### Longitudinal speed of sound, maximum zone-centre phonon frequency without LO shift and transverse speed of sound of crystals that contain antimony

The table lists the longitudinal speed of sound, maximum zone-centre phonon frequency without LO shift and transverse speed of sound of 12 crystals that contain antimony, all calculated with r2SCAN in the unnamed code.

| crystal | structure | longitudinal speed of sound (km/s) | max. phonon at Γ, no LO shift (cm⁻¹) | transverse speed of sound (km/s) |
|---|---|---|---|---|
| Ba2GaSbO6 | P4/mmm | 6.3 | 655.39 | 3.8 |
| InBSbP | R3m | 5.2 | 677.73 | 3.1 |
| Al2GaSbAs2 | P3m1 | 5.2 | 371.36 | 3.0 |
| Al5Sb4As | I-4 | 5.0 | 327.89 | 2.9 |
| Ga3SbAs2 | I-4m2 | 4.7 | 254.11 | 2.8 |
| AlSb | zinc blende | 4.9 | 314.07 | 2.8 |
| FeSbI | Pmn2_1 | 4.4 | 255.93 | 2.7 |
| InAlSb2 | P3m1 | 4.1 | 307.32 | 2.3 |
| SnSb | rock salt | 3.8 | 70.00 | 2.1 |
| InSb | wurtzite | 3.6 | 175.20 | 2.0 |
| AuPdSnSb | P3m1 | 3.7 | 178.96 | 1.7 |
| In2AuSb3 | Imm2 | 2.9 | 166.22 | 1.1 |

Crystals with a higher longitudinal speed of sound tend to have a higher maximum zone-centre phonon frequency without LO shift as well, though not in every case. The trend fails for Ga3SbAs2 and InAlSb2. Ga3SbAs2 leads in longitudinal speed of sound, 4.7 km/s to 4.1 km/s, and yet its maximum zone-centre phonon frequency without LO shift of 254.11 cm⁻¹ is lower than the 307.32 cm⁻¹ of InAlSb2. Compare SnSb with InSb as well. The longitudinal speed of sound is higher for SnSb, 3.8 km/s against 3.6 km/s, yet the maximum zone-centre phonon frequency without LO shift of SnSb is lower: 70.00 cm⁻¹ against 175.20 cm⁻¹ for InSb. The maximum zone-centre phonon frequency without LO shift spans from SnSb, at 70.00 cm⁻¹, to InBSbP, at 677.73 cm⁻¹. Calculations of this kind cannot show whether each of these crystals can be made, and some of them exist only on paper.